Table of bulk modulus and formation energy for crystals of space group P3m1

We ran WC calculations in SIESTA 5.4.2 for 9 crystals of space group P3m1 and report their bulk modulus and formation energy in the following table.

\begin{tabular}{lrr}
\hline
crystal & bulk modulus (GPa) & formation energy (eV/atom) \\
\hline
CuAsS2 & 91 & -0.22 \\
Al2SbAs & 60 & -0.27 \\
Hg2SeS & 55 & -0.28 \\
ZnHgTeSe & 52 & -0.30 \\
Zn2HgTe2Se & 51 & -0.27 \\
MgHgSe2 & 48 & -0.77 \\
AlGaBi2 & 43 & 0.09 \\
Mg2HgTe2Se & 41 & -0.70 \\
CuAuI2 & 40 & -0.05 \\
\hline
\end{tabular}

The highest formation energy belongs to AlGaBi2, at 0.09 eV/atom. The lowest belongs to MgHgSe2, at -0.77 eV/atom. The formation energy does not follow the bulk modulus in any clear way in this set. For the 5 entries that contain selenium, the formation energy averages -0.46 eV/atom. The remaining entries average -0.11 eV/atom.